Each row gives the calculated gap between filled and empty levels and maximum atomic spin moment of one of 6 germanium-doped crystals (r2SCAN+D3(BJ), VASP).

```
crystal  crystal structure                      defect  gap between filled and empty levels (eV)  max. spin moment of an atom (μB)
CrSiTe3                R-3  Ge-doped, cell of 30 atoms                                      0.56                             3.323
AsPO4                 Pnma  Ge-doped, cell of 48 atoms                                      0.87                             0.677
BiSBr                 Pnma  Ge-doped, cell of 24 atoms                                      0.87                             0.276
Sb2S3                 Pnma  Ge-doped, cell of 40 atoms                                      0.52                             0.243
SbSI                  Pnma  Ge-doped, cell of 24 atoms                                      0.33                             0.223
HfSeS                P-3m1  Ge-doped, cell of 24 atoms                                      0.00                             0.000
```

The gap between filled and empty levels mostly rises with the maximum atomic spin moment: a larger maximum atomic spin moment tends to come with a larger gap between filled and empty levels. Compare Ge-doped CrSiTe3 and Ge-doped BiSBr: the maximum atomic spin moment is 3.323 μB against 0.276 μB, so larger for Ge-doped CrSiTe3, but the gap between filled and empty levels of Ge-doped CrSiTe3, 0.56 eV, is smaller than the 0.87 eV of Ge-doped BiSBr. At the extremes of maximum atomic spin moment stand Ge-doped CrSiTe3 with 3.323 μB and Ge-doped HfSeS with 0.000 μB.